### Surface energy and mean nearest-neighbour distance calculated for films that contain oxygen

For each of 9 films that contain oxygen, the following table gives the surface energy and mean nearest-neighbour distance as calculated with MACE-MPA-0 in MACE.

| crystal | crystal structure | film | surface energy (J/m²) | mean nearest-neighbour distance (Å) |
|---|---|---|---|---|
| RbLuSO(11-20) | R3m | 7.4 Å | 0.283 | 2.3906 |
| MgO(001) | rock salt | 6.4 Å | 0.790 | 2.1173 |
| LuScO3(001) | C2/m | 11.7 Å | 0.850 | 2.1084 |
| HfNbO4(001) | P2_1/c | 5.3 Å | 0.898 | 1.9245 |
| MgZnCdO3(010) | Cm | 8.3 Å | 0.927 | 1.9844 |
| SiGeO4(110) | C222_1 | 10.1 Å | 1.064 | 1.6677 |
| GeO2(0001) | P3_221 | 5.8 Å | 1.522 | 1.7126 |
| SnO2(001) | P4_2/mnm | 8.0 Å | 1.909 | 2.0288 |
| SiO2(001) | C2/c | 10.3 Å | 1.946 | 1.5903 |

There is a general tendency for the surface energy to be lower where the mean nearest-neighbour distance is larger. This does not hold for SnO2(001) compared with HfNbO4(001). With a larger mean nearest-neighbour distance, 2.0288 Å versus 1.9245 Å, SnO2(001) nonetheless has a higher surface energy, 1.909 J/m² versus 0.898 J/m². Of all entries, SiO2(001) has the smallest mean nearest-neighbour distance at 1.5903 Å, whereas RbLuSO(11-20) reaches 2.3906 Å, the largest mean nearest-neighbour distance listed.